Density of states near the Fermi level and volume per atom in crystals of two elements

We calculated the density of states near the Fermi level and volume per atom of 15 crystals of two elements. The method was LDA. The program was VASP 6.6.1. The results are collected in the table below.

```
crystal,structure,DOS within 0.2 eV of the Fermi level (states/eV per atom),volume per atom (Å³)
CoIr,R-3m,1.333,12.156
Fe4Ni,Fmmm,1.141,10.358
IrSi,CsCl type,1.132,13.127
HfTi2,C2/m,1.104,17.689
Co2Ni,CdI2 type,0.977,10.037
Ta3Be2,P4/mbm,0.779,13.538
GeSn,rock salt,0.520,22.641
Sn3C,P3m1,0.512,22.753
VMo3,Immm,0.510,14.466
PtSn2,Pnnm,0.464,22.340
NbP,NiAs type,0.422,15.473
CuS2,Pnnm,0.398,15.384
Ca2N,R-3m,0.301,22.290
HfN,rock salt,0.294,11.111
TiO,NiAs type,0.200,9.153
```

Sorting the crystals by density of states near the Fermi level does not sort them by volume per atom. No clear link between the two appears here. Which crystal has the highest density of states near the Fermi level? The answer is CoIr, with 1.333 states/eV per atom. The lowest density of states near the Fermi level is found for TiO, with 0.200 states/eV per atom. Look at GeSn and VMo3. They nearly share the same density of states near the Fermi level: 0.520 states/eV per atom against 0.510 states/eV per atom. But the volume per atom of GeSn is 22.641 Å³, while that of VMo3 is 14.466 Å³.